Table of band gaps for crystals of three elements

Here the calculated band gaps are shown for 8 crystals of three elements. The values come from PBEsol+D3(BJ) calculations carried out in SIESTA. The calculations start from structures that were relaxed earlier with PBE+D3(BJ). Unlike the other columns, the mean atomic mass needs no calculation, since it is fixed by the formula alone.

| crystal | band gap (eV) | mean atomic mass (u) |
|---|---|---|
| AlB3N4 (Pmm2) | 2.32 | 14.43 |
| Ga4Se3S (P3m1) | 0.85 | 68.48 |
| SnSeS (C2/m) | 0.64 | 76.58 |
| Ga4TeSe3 (P3m1) | 0.40 | 80.43 |
| BiSbS3 (R3m) | 0.33 | 85.38 |
| GaIn3Se4 (P3m1) | 0.27 | 91.26 |
| Sb2Te2Se (R-3m) | 0.00 | 115.54 |
| BiSb5Te9 (Cm) | 0.00 | 131.08 |

Across most of the table, the crystals with a higher mean atomic mass are the ones with a smaller band gap. Among the crystals, 3 contain antimony. Their mean band gap is 0.11 eV, compared with 0.90 eV for the remaining ones.